### Crystals of three elements: density and volume per atom

The table lists the density and volume per atom of 9 crystals of three elements, calculated with PBEsol in the unnamed plane-wave code. Only the formula is needed for the mean atomic mass, so it does not depend on the calculations.

| crystal | mean atomic mass (u) | density (g/cm³) | volume per atom (Å³) |
|---|---|---|---|
| K2Na3I5 (I4/mmm) | 78.2 | 3.5 | 37.166 |
| Si7SnC8 (P3m1) | 25.7 | 3.9 | 10.986 |
| Al5InN6 (Cm) | 27.8 | 4.1 | 11.214 |
| Si3Ge4Sn (I2_12_12_1) | 61.7 | 4.5 | 22.835 |
| InCuSe2 (Ima2) | 84.1 | 5.8 | 24.023 |
| Pb5SeS4 (C2/m) | 124.3 | 7.9 | 26.230 |
| TaMo2N3 (P6_3/mmc) | 69.1 | 11.4 | 10.062 |
| HfTa3C4 (Pm-3m) | 96.2 | 14.3 | 11.198 |
| TaCoIr (Imma) | 144.0 | 17.1 | 13.968 |

On the whole, the density is higher where the mean atomic mass is higher. The tendency does not hold for K2Na3I5 and Al5InN6: K2Na3I5 has the higher mean atomic mass, 78.2 u against 27.8 u, but a lower density, 3.5 g/cm³ against 4.1 g/cm³.

Why is K2Na3I5 the less dense crystal when its atoms are heavier than those of Al5InN6? The volume per atom decides it. It is 37.166 Å³ for K2Na3I5 and 11.214 Å³ for Al5InN6, and since density is mean atomic mass over volume per atom, the larger volume wins. At the top of the range of density is TaCoIr with 17.1 g/cm³. At the bottom is K2Na3I5 with 3.5 g/cm³. The 3 crystals that contain tantalum have a mean density of 14.3 g/cm³. For the others, the mean is 5.0 g/cm³.